## Single layers: calculated electron affinity and mean nearest-neighbour distance

All values of electron affinity and mean nearest-neighbour distance in the table refer to 15 single layers and were computed with GPAW at the PBEsol level.

| crystal | electron affinity (eV) | mean nearest-neighbour distance (Å) |
|---|---|---|
| ZrHfTiSe6 | 5.3 | 2.586 |
| CuF2 | 6.8 | 1.916 |
| AgSbBr4 | 4.6 | 2.796 |
| CdGeI6 | 5.7 | 2.778 |
| PbP | 4.7 | 2.623 |
| Ga3Te2Se | 3.6 | 2.511 |
| AlBSb2 | 4.1 | 2.247 |
| Bi4Sb2Te9 | 4.4 | 3.030 |
| ZnSnI6 | 5.2 | 2.818 |
| CdSnSb2S6 | 4.9 | 2.447 |
| InSbS3 | 4.7 | 2.624 |
| P | 4.3 | 2.218 |
| TiCrCl6 | 5.1 | 2.352 |
| Bi2Sb4Te3Se6 | 4.7 | 2.853 |
| GaIn5Te3Se3 | 4.1 | 2.631 |

- The largest electron affinity in the table is found for CuF2, at 6.8 eV, and the smallest for Ga3Te2Se, at 3.6 eV.
- The electron affinity does not follow the mean nearest-neighbour distance in any evident way across this set.
- Averaged over the 4 crystals that contain tellurium, the electron affinity is 4.2 eV, compared with 5.0 eV for the others.